**Computed band gaps for crystals that contain caesium**

Listed below are 13 crystals that contain caesium together with their band gaps. These values were obtained from calculations with PBE performed in GPAW. The crystal structures had been relaxed beforehand with PBEsol. Values of the mean atomic mass were taken from the chemical formula and did not come from the calculations.

```
crystal	structure	mean atomic mass (u)	band gap (eV)
CsLaSi4	Pmmm	64.03	0.0
Cs2CdSnBr5Cl	Amm2	93.19	0.5
CsMoH3	cubic perovskite	46.38	0.0
Cs6ZnSnTe6	Cm	124.80	1.2
CsFe2SiAs	I4mm	69.52	0.0
CsAs4F13	I-4	37.75	5.3
CsMoO3	cubic perovskite	55.37	0.0
Cs4MnAs2Cl12	R-3m	61.15	1.7
Cs2Se3	Cmc2_1	100.55	0.7
CsCuO2	Cmcm	57.11	1.0
Cs2LiAsBr6	P4/mmm	82.71	0.0
CsPbI3	cubic perovskite	144.16	1.2
CsGaSO	Pmm2	62.67	0.2
```

For these crystals, the band gap was not a useful guide to the mean atomic mass, as the two showed no clear relation.